Listed here are 13 crystals of three elements with their band gaps. The values come from calculations with G0W0@PBE, run in VASP. The crystal structures had been relaxed with PBE before these calculations. Only the formula is needed for the mean atomic mass, which is therefore not a result of the calculations.

```
crystal,structure,band gap (eV),mean atomic mass (u)
LiInTe2,I4/mcm,1.062,94.2
AlGa2As3,I-4m2,1.406,65.2
CaHfS3,R32,2.815,62.9
Ga5As2P3,R3m,1.684,59.1
NbAlFe2,Heusler,0.000,57.9
Ga2InN3,Imm2,1.174,49.4
BaMgF4,P4/mmm,8.137,39.6
AlGaS3,Cc,3.446,38.6
Sn2CO6,C2,3.619,38.4
SiGe3O8,Immm,4.042,31.2
CaSeO4,I4_1/a,5.910,30.5
AlGaO3,R3c,5.737,28.9
TiSi2O6,C2,7.032,22.2
```

In this set the band gap is largest for BaMgF4 (8.137 eV) and smallest for NbAlFe2 (0.000 eV). In most cases, a crystal whose band gap is larger has a lower mean atomic mass.

AlGa2As3 runs against this tendency: its band gap of 1.406 eV is larger than that of NbAlFe2 (0.000 eV), yet its mean atomic mass, 65.2 u, is higher than the 57.9 u of NbAlFe2. A further exception is CaHfS3: its band gap of 2.815 eV is larger than the 1.174 eV of Ga2InN3, yet its mean atomic mass of 62.9 u is higher than that of Ga2InN3 (49.4 u). The 5 crystals that contain oxygen have a mean band gap of 5.268 eV. The others average 2.466 eV.